# Outward shift of the neighbours, maximum shift of a host atom and defect formation energy for a set of point defects in crystals that contain sulfur

The table below holds the outward shift of the neighbours, maximum shift of a host atom and defect formation energy for 7 point defects in crystals that contain sulfur. All values are computed with rVV10 in the unnamed plane-wave code.

| crystal | crystal structure | defect | mean outward shift of neighbours (Å) | max. shift of a host atom (Å) | defect formation energy (eV) |
|---|---|---|---|---|---|
| Zr2Hf3SeS9 | Cm | Hf vacancy (next to 4 S and 2 Se), cell of 29 atoms | 0.10 | 0.784 | 6.97 |
| TaWSe2S2 | P3m1 | Ta vacancy, cell of 23 atoms | 0.03 | 0.158 | 3.72 |
| ReMo3TeS7 | P3m1 | S vacancy (site 5 of 7), cell of 35 atoms | -0.02 | 0.126 | 3.00 |
| PbSnS2 | Amm2 | Sn-on-S antisite (5-fold site), cell of 24 atoms | 0.06 | 0.150 | 2.70 |
| Mo2SeS3 | Pm | Se vacancy, cell of 35 atoms | -0.02 | 0.119 | 2.37 |
| HfSnSe2S2 | P3m1 | Hf-on-Se antisite (next to 3 Hf), cell of 24 atoms | 0.03 | 0.513 | 2.10 |
| TaS2 | R3m | Ta vacancy (site 1 of 2), cell of 23 atoms | -0.07 | 0.110 | 0.78 |

The maximum shift of a host atom is largest for the Hf vacancy in Zr2Hf3SeS9, at 0.784 Å, and smallest for the Ta vacancy in TaS2, at 0.110 Å. As a rule, the maximum shift of a host atom is larger where the outward shift of the neighbours is larger, though not in every case. Against this tendency, the maximum shift of a host atom of the Sn-on-S antisite in PbSnS2 (0.150 Å) is smaller than that of the Hf-on-Se antisite in HfSnSe2S2 (0.513 Å), although the Sn-on-S antisite in PbSnS2 has a larger outward shift of the neighbours (0.06 Å against 0.03 Å). Of the crystals in the table, 4 contain selenium. Their mean maximum shift of a host atom is 0.394 Å, while the others average 0.129 Å. I treat every defect as neutral, and the energies are given for exchange of atoms with the pure elements.